Listed below are the Fermi velocity, density of states near the Fermi level and lattice parameter a of 6 crystals of the NiAs type that contain silicon, as calculated with r2SCAN in VASP.

| crystal | mean Fermi velocity (×10⁵ m/s) | DOS within 0.2 eV of the Fermi level (states/eV per atom) | a (Å) |
|---|---|---|---|
| PdSi | 7.14 | 0.453 | 3.6204 |
| AuSi | 8.96 | 0.366 | 3.8889 |
| RuSi | 2.37 | 0.472 | 3.3181 |
| ThSi | 3.86 | 0.710 | 4.2210 |
| CoSi | 5.54 | 0.482 | 3.3504 |
| PtSi | 9.79 | 0.326 | 3.7159 |

Values of the Fermi velocity range from 2.37 ×10⁵ m/s for RuSi to 9.79 ×10⁵ m/s for PtSi. Crystals with a higher density of states near the Fermi level tend to have a lower Fermi velocity. The tendency does not hold for ThSi and RuSi. With a density of states near the Fermi level of 0.710 states/eV per atom, ThSi exceeds RuSi (0.472 states/eV per atom), but its Fermi velocity, 3.86 ×10⁵ m/s, is higher than that of RuSi, 2.37 ×10⁵ m/s.